Films with (001) faces: ionisation energy and surface energy

Listed below are 13 films with (001) faces with their ionisation energy and surface energy, as obtained from PBEsol calculations in VASP 6.6.1.

| crystal | crystal structure | film | ionisation energy (eV) | surface energy (J/m²) |
|---|---|---|---|---|
| GeSnO4(001) | I4_1/a | 10.7 Å | 7.86 | 0.7 |
| ZrSiO4(001) | I4_1/a | 5.2 Å | 7.42 | 1.1 |
| YNbO4(001) | P2/c | 10.5 Å | 7.22 | 1.0 |
| TiO2(001) | Pbcn | 7.3 Å | 6.67 | 1.3 |
| In2O3(001) | C2/m | 19.8 Å | 6.55 | 0.9 |
| TeO2(001) | P4_32_12 | 11.2 Å | 6.08 | 0.2 |
| Ta2ZnO6(001) | C2 | 17.5 Å | 6.05 | 1.3 |
| LaTaO4(001) | P2_1/c | 3.8 Å | 5.95 | 0.8 |
| InAs(001) | Pa-3 | 3.7 Å | 5.38 | 0.3 |
| HfSe2(001) | P2_1/c | 12.9 Å | 5.35 | 0.7 |
| IrSi(001) | P2_13 | 4.7 Å | 4.88 | 1.6 |
| ZrHfO4(001) | P2_1 | 15.6 Å | 4.53 | 2.2 |
| KH(001) | rock salt | 11.2 Å | 3.82 | 0.2 |

Within this set of crystals, the ionisation energy cannot be inferred from the surface energy, since no clear connection between the two is present. The ionisation energy ranges from 3.82 eV for KH(001) to 7.86 eV for GeSnO4(001). Of the crystals listed, 9 contain oxygen. Their mean ionisation energy is 6.48 eV, against 4.86 eV for the remaining entries.